Computed degree of spin polarisation near the Fermi level, maximum atomic spin moment and density of states near the Fermi level across crystals of space group I4/mmm

Here we compare degree of spin polarisation near the Fermi level, maximum atomic spin moment and density of states near the Fermi level for 8 crystals of space group I4/mmm. The values come from calculations with LDA, run in VASP. The structures were relaxed beforehand with PBE, a different method. Mean atomic mass needs no calculation. The formula alone gives it.

\begin{tabular}{lrrrr}
\hline
crystal & degree of spin polarisation (\%) & max. spin moment of an atom (μB) & mean atomic mass (u) & DOS within 0.2 eV of the Fermi level (states/eV per atom) \\
\hline
Nb4VN5 & 15.1 & 0.9 & 49 & 0.6 \\
CaCo2As2 & 11.3 & 0.6 & 62 & 0.7 \\
MnAu2 & 8.6 & 3.8 & 150 & 0.4 \\
CsMn2P2 & 67.6 & 1.7 & 61 & 0.8 \\
Mn2Bi2Se2O3 & 8.2 & 3.6 & 82 & 0.4 \\
Ni5Pd3 & 75.0 & 0.8 & 77 & 1.8 \\
Fe2CoPd & 60.8 & 2.7 & 69 & 1.0 \\
KFe2As2 & 63.8 & 0.8 & 60 & 0.9 \\
\hline
\end{tabular}

Look at degree of spin polarisation near the Fermi level and density of states near the Fermi level side by side. A higher degree of spin polarisation near the Fermi level usually comes with a higher density of states near the Fermi level. One exception is CsMn2P2 compared with Fe2CoPd. The degree of spin polarisation near the Fermi level of CsMn2P2 is higher (67.6 % against 60.8 %). Its density of states near the Fermi level, 0.8 states/eV per atom, is still lower than the 1.0 states/eV per atom of Fe2CoPd. The highest degree of spin polarisation near the Fermi level belongs to Ni5Pd3 (75.0 %). The lowest degree of spin polarisation near the Fermi level belongs to Mn2Bi2Se2O3 (8.2 %).